### Fermi velocity and density of states near the Fermi level in crystals of space group I4/mmm, calculated values

Below are 9 crystals of space group I4/mmm. The columns give their Fermi velocity and density of states near the Fermi level. These values come from HSE06 calculations in the unnamed code. Before these calculations, the structures had been relaxed with r2SCAN.

| crystal | mean Fermi velocity (×10⁵ m/s) | DOS within 0.2 eV of the Fermi level (states/eV per atom) |
|---|---|---|
| Cu2AgAu | 13.631 | 0.24 |
| CuAg3 | 15.010 | 0.24 |
| AgAu3 | 14.661 | 0.24 |
| Pt2Sn | 12.400 | 0.29 |
| Pd2W | 2.658 | 0.37 |
| Ti2Pd | 5.683 | 0.46 |
| Pt | 7.924 | 0.91 |
| CuPt3 | 3.217 | 0.93 |
| PdPt2 | 4.514 | 1.23 |

Split the table by whether the crystals contain platinum. The 4 that do have a mean density of states near the Fermi level of 0.84 states/eV per atom. The rest have 0.31 states/eV per atom. Crystals with a higher Fermi velocity mostly have a lower density of states near the Fermi level. This is a tendency, not a strict rule. Compare Pt with Pd2W. The Fermi velocity is higher for Pt, at 7.924 ×10⁵ m/s against 2.658 ×10⁵ m/s. The density of states near the Fermi level of Pt, 0.91 states/eV per atom, is nevertheless higher than that of Pd2W, 0.37 states/eV per atom.